# Table of defect formation energy and maximum atomic spin moment for point defects in crystals that contain magnesium

Using VASP with PBE, we computed the defect formation energy and maximum atomic spin moment of 17 point defects in crystals that contain magnesium. The results are listed in the table.

| crystal | crystal structure | defect | defect formation energy (eV) | max. spin moment of an atom (μB) |
|---|---|---|---|---|
| LiMgVO4 | Cmcm | Mg interstitial, cell of 29 atoms | 0.69 | 0.89 |
| MgCdSn2O6 | R3 | Mg-on-Sn antisite (site 1 of 2), cell of 40 atoms | 1.77 | 0.18 |
| MgF2 | P4_2/mnm | Mg vacancy, cell of 23 atoms | 1.99 | 0.36 |
| Li2MgMn3O8 | R-3m | Li vacancy, cell of 55 atoms | 4.65 | 2.78 |
| MgNiO2 | R-3m | Mg vacancy, cell of 27 atoms | 4.69 | 1.53 |
| MgZn3Cd2O6 | C2 | Zn vacancy (site 1 of 2), cell of 35 atoms | 5.47 | 0.23 |
| MgSiN2 | Pna2_1 | Mg vacancy, cell of 31 atoms | 5.99 | 0.29 |
| Mg2SiO4 | spinel | Mg-on-Si antisite, cell of 56 atoms | 6.18 | 0.22 |
| Mg2TiGeO6 | R3 | Mg-on-Ti antisite, cell of 40 atoms | 6.34 | 0.18 |
| Mg4SiSnO8 | P2/m | Mg vacancy (5-fold site), cell of 27 atoms | 7.30 | 0.41 |
| Mg3Zn5O8 | Pm | Mg vacancy (site 3 of 3), cell of 31 atoms | 7.93 | 0.31 |
| MgZnO2 | Cm | Mg vacancy (site 3 of 4), cell of 31 atoms | 7.93 | 0.37 |
| MgZn2O3 | Cmc2_1 | Mg vacancy, cell of 23 atoms | 7.94 | 0.34 |
| MgO | rock salt | Mg vacancy, cell of 31 atoms | 8.21 | 0.15 |
| Mg2SiGeO6 | R3 | Mg vacancy (site 1 of 2), cell of 39 atoms | 8.45 | 0.21 |
| MgAl2O4 | spinel | Mg vacancy, cell of 27 atoms | 8.54 | 0.38 |
| MgGeO3 | C2/m | Mg vacancy, cell of 29 atoms | 9.55 | 0.43 |

The Li vacancy in Li2MgMn3O8 had the largest maximum atomic spin moment of all the crystals, 2.78 μB, whereas the maximum atomic spin moment of the Mg vacancy in MgO was the smallest, 0.15 μB. The maximum atomic spin moment and the defect formation energy did not appear to be related in any clear way. The defects had no charge, and the energies assumed that atoms were exchanged with the pure elements.